Screening of crystals of space group P-3m1 that contain selenium: lattice parameter a and density of states near the Fermi level

Calculations with rev-vdW-DF2 in VASP 6.6.1 provided the lattice parameter a and density of states near the Fermi level of 10 crystals of space group P-3m1 that contain selenium, which are presented in the following table. The mean atomic mass requires no calculation of the kind reported here, since it is fixed by the chemical formula.

```
crystal    a (Å)  mean atomic mass (u)  DOS within 0.2 eV of the Fermi level (states/eV per atom)
ZrPt2Se6   3.760                 106.1                                                       0.16
Ga2Ge2Se5  3.835                  75.5                                                       0.19
TiPtSe4    3.659                  93.1                                                       0.30
Zr2VSe6    3.661                  78.6                                                       0.35
TaSnSe4    3.674                 102.6                                                       0.38
HfTaSe4    3.606                 112.6                                                       0.40
ZrTaSe4    3.615                  98.0                                                       0.45
Ga2SeS2    3.693                  56.5                                                       0.45
VPtSe4     3.635                  93.7                                                       0.45
TiTaSe4    3.495                  90.8                                                       0.47
```

Of all entries, TiTaSe4 has the highest density of states near the Fermi level and ZrPt2Se6 the lowest density of states near the Fermi level, at 0.47 states/eV per atom and 0.16 states/eV per atom respectively. An inverse relation between lattice parameter a and density of states near the Fermi level is apparent. Crystals whose lattice parameter a is larger generally have a lower density of states near the Fermi level, though not in every case. An exception is Ga2SeS2. Its lattice parameter a (3.693 Å) is larger than that of TiPtSe4 (3.659 Å), yet its density of states near the Fermi level, 0.45 states/eV per atom, is higher than the 0.30 states/eV per atom of TiPtSe4. Another departure is seen for VPtSe4 relative to HfTaSe4, where a larger lattice parameter a of 3.635 Å, against 3.606 Å, is accompanied by a density of states near the Fermi level that is higher (0.45 states/eV per atom as opposed to 0.40 states/eV per atom for HfTaSe4).